For 9 point defects in crystals that contain aluminium, we calculated the density of states near the Fermi level, change in volume per atom and distance to the site's neighbours with PBEsol, using VASP. The results are collected in the table below.

| crystal | crystal structure | defect | DOS within 0.4 eV of the Fermi level (states/eV per atom) | change in volume (%) | mean distance to neighbours (Å) |
|---|---|---|---|---|---|
| Al5Co2 | P6_3/mmc | Ni-doped, cell of 28 atoms | 0.45 | −1.4 | 2.722 |
| AlCo | P2_13 | 6.25% Si | 0.88 | −0.7 | 2.577 |
| Al3Ni | Pmmm | Zn-doped, cell of 32 atoms | 0.37 | −0.6 | 2.725 |
| Al3NiPt | P3m1 | Ir-doped, cell of 30 atoms | 0.25 | −0.1 | 2.606 |
| AlMoB | Cmcm | 25% Ga | 0.23 | −0.1 | 2.332 |
| Al3Ni5 | Cmmm | 5% Cu, −2% biaxial strain in the (001) plane | 0.47 | 0.4 | 2.562 |
| Al4Ag | P-6m2 | Sn-doped, cell of 40 atoms | 0.38 | 1.7 | 2.930 |
| Al2Cu | antifluorite | Au-doped, cell of 24 atoms | 0.28 | 2.0 | 2.576 |
| Al3Cu4Ru3 | Pm | 25% Pd | 0.64 | 2.8 | 2.663 |

For these crystals, knowing the distance to the site's neighbours says little about the change in volume per atom. The values of the change in volume per atom span a range between Ni-doped Al5Co2, at −1.4 %, and Al3Cu4Ru3 with 25% Pd, at 2.8 %. A similar distance to the site's neighbours does not imply a similar change in volume per atom, as AlCo with 6.25% Si and Au-doped Al2Cu show: 2.577 Å and 2.576 Å in distance to the site's neighbours, but −0.7 % and 2.0 % in change in volume per atom.